Computed elastic constant C11, volume per atom and maximum zone-centre phonon frequency without LO shift for crystals that contain tin

Using r2SCAN in the unnamed code, we calculated the elastic constant C11, volume per atom and maximum zone-centre phonon frequency without LO shift of 10 crystals that contain tin, and the results are collected in the table below. Unlike the other columns, the mean atomic mass was not calculated but simply read off the chemical formula.

\begin{tabular}{lrrrr}
\hline
crystal & C11 (GPa) & volume per atom (Å³) & max. phonon at Γ, no LO shift (cm⁻¹) & mean atomic mass (u) \\
\hline
Ir3Sn2S2 (R-3m) & 229.2 & 18.11 & 439.76 & 125.5 \\
InSn (NiAs type) & 55.9 & 28.96 & 122.56 & 116.8 \\
CuPdSn2 (P-3m1) & 131.4 & 19.33 & 215.26 & 101.8 \\
Ni2AgSn (Heusler) & 164.6 & 14.34 & 204.23 & 86.0 \\
SnC (zinc blende) & 216.6 & 16.09 & 559.64 & 65.4 \\
SrCdSnH2 (P3m1) & 92.2 & 19.41 & 1388.24 & 64.2 \\
ZrSn3S8 (R-3m) & 86.4 & 23.83 & 332.36 & 58.7 \\
SnO2 (P3\_221) & 16.6 & 16.73 & 795.48 & 50.2 \\
MgZnSn2O6 (R3) & 308.7 & 11.35 & 635.95 & 42.3 \\
Si5SnC6 (P3m1) & 449.6 & 11.23 & 954.01 & 27.6 \\
\hline
\end{tabular}

Si5SnC6 has the highest elastic constant C11 in the table, 449.6 GPa, and SnO2 the lowest elastic constant C11, 16.6 GPa. As a loose trend, the volume per atom is smaller in those crystals whose elastic constant C11 is higher. The comparison of SrCdSnH2 with SnO2 goes against the trend. With 92.2 GPa to 16.6 GPa, SrCdSnH2 has the higher elastic constant C11, but with 19.41 Å³ to 16.73 Å³, its volume per atom is the larger of the two.